## Calculated formation energy and minimum direct gap of crystals that contain sulfur

We start with 10 crystals that contain sulfur. Their formation energy and minimum direct gap were calculated with PBE in CP2K 2026.2, and the table shows the results. Do not mistake the mean atomic mass for a computed property, because it comes straight from the formula of each crystal.

```
crystal,structure,formation energy (eV/atom),mean atomic mass (u),minimum direct gap (eV)
Ag6TeSCl2,C2,-0.1993,87.78,0.51
Ge3TeSeS,Cm,-0.2159,76.09,0.58
GaAuS3,C2/c,-0.2172,72.57,0.48
SiGe2PbS5,Cm,-0.2894,60.09,1.16
Cd2SeS,Cm,-0.6581,83.96,0.73
Zn5Cd3Se3S5,Cm,-0.7253,66.33,1.08
ScTaPb2S6,C2/m,-0.9591,83.27,0.72
Mg3PbS4,R3m,-1.1020,51.04,1.67
Mg3ZnS4,P-6m2,-1.1504,33.32,1.53
LiNbS2,P6_3/mmc,-1.3627,40.99,1.59
```

At one end of the range is Ag6TeSCl2, whose formation energy is highest in the table at −0.1993 eV/atom, and at the other end is LiNbS2, whose formation energy is lowest, at −1.3627 eV/atom. A larger minimum direct gap and a lower formation energy tend to go together in these crystals, even if not every crystal fits the pattern. One exception is worth pointing out: SiGe2PbS5 has a larger minimum direct gap than ScTaPb2S6 (1.16 eV against 0.72 eV), but its formation energy is higher, −0.2894 eV/atom compared with −0.9591 eV/atom.